# Crystals of space group P4/mmm and their calculated transverse speed of sound and elastic constant C12

The table lists the transverse speed of sound and elastic constant C12 of 20 crystals of space group P4/mmm, as calculated with SevenNet-l3i5 in SevenNet 0.13.0.

| crystal | transverse speed of sound (km/s) | C12 (GPa) |
|---|---|---|
| ReMoO6 | 4.35 | 43.83 |
| NaLaSi2O6 | 4.16 | 141.15 |
| Ca3ZnO4 | 4.15 | 60.71 |
| Ca2Ti2O5 | 4.02 | 162.68 |
| La2MgSiO6 | 4.00 | 121.57 |
| Ba2HfGeO6 | 3.66 | 88.30 |
| ZrCrN2 | 3.65 | 190.63 |
| Ba3Ti2TaO9 | 3.54 | 99.33 |
| Ba2GaSbO6 | 3.54 | 78.48 |
| RbNb4O5F | 3.49 | 75.37 |
| Ba2TaCoO6 | 3.04 | 108.87 |
| CaNb2PbO6 | 3.03 | 84.60 |
| SrNb2PbO6 | 3.03 | 87.36 |
| Sr2RuPbO6 | 2.87 | 69.64 |
| AlCuRh2 | 2.87 | 85.86 |
| Ni5SiAs | 2.70 | 132.69 |
| SnPbSO2 | 2.58 | 83.96 |
| Ti2RuMo | 2.47 | 151.41 |
| BaCaW2S6 | 2.08 | 80.53 |
| MnPt | 1.91 | 161.90 |

Among these crystals, the transverse speed of sound of ReMoO6 is the highest, at 4.35 km/s. That of MnPt is the lowest, at 1.91 km/s. The elastic constant C12 and the transverse speed of sound show no clear relation in this table. Although the elastic constant C12 of Ca2Ti2O5 (162.68 GPa) is close to that of MnPt (161.90 GPa), their transverse speed of sound differs clearly: 4.02 km/s against 1.91 km/s.